## Lattice parameter c, maximum zone-centre phonon frequency without LO shift and minimum optical phonon frequency of crystals of space group C222 that contain gold

For 12 crystals of space group C222 that contain gold, the table gives the lattice parameter c, maximum zone-centre phonon frequency without LO shift and minimum optical phonon frequency as calculated with MACE-MPA-0 using MACE 0.3.16.

```
crystal      c (Å)  max. phonon at Γ, no LO shift (cm⁻¹)  min. optical phonon at Γ (cm⁻¹)
CoAuSn8     6.4122                                   178                             39.8
NiAuSn8     6.4399                                   159                             34.1
CuAuSn8     6.4578                                   130                             19.4
In8AuPd     6.4713                                   141                             35.1
AuPdSn8     6.4875                                   138                             27.6
In8AgAu     6.5151                                   132                             29.2
In4AuPdSb4  6.5564                                   124                             24.6
AuPdSn4Sb4  6.5756                                   118                             19.5
AuPdBi4Sb4  6.7546                                   113                             16.0
AgAuBi8     6.8154                                    99                             15.0
TiAl8Au3    8.5926                                   315                            -47.9
CuAg3Au8    8.9111                                   197                            -43.4
```

The minimum optical phonon frequency mostly falls as the lattice parameter c rises across the table. Compared with CuAuSn8, In8AgAu has the larger lattice parameter c (6.5151 Å against 6.4578 Å) and still the higher minimum optical phonon frequency (29.2 cm⁻¹ against 19.4 cm⁻¹).

The lattice parameter c ranges from 6.4122 Å for CoAuSn8 to 8.9111 Å for CuAg3Au8. Crystals that contain tin, 5 in number, average 6.4746 Å in lattice parameter c. The remaining ones average 7.2309 Å.

A negative phonon frequency in this table represents an imaginary mode. The structure with such a mode is not stable in its present form.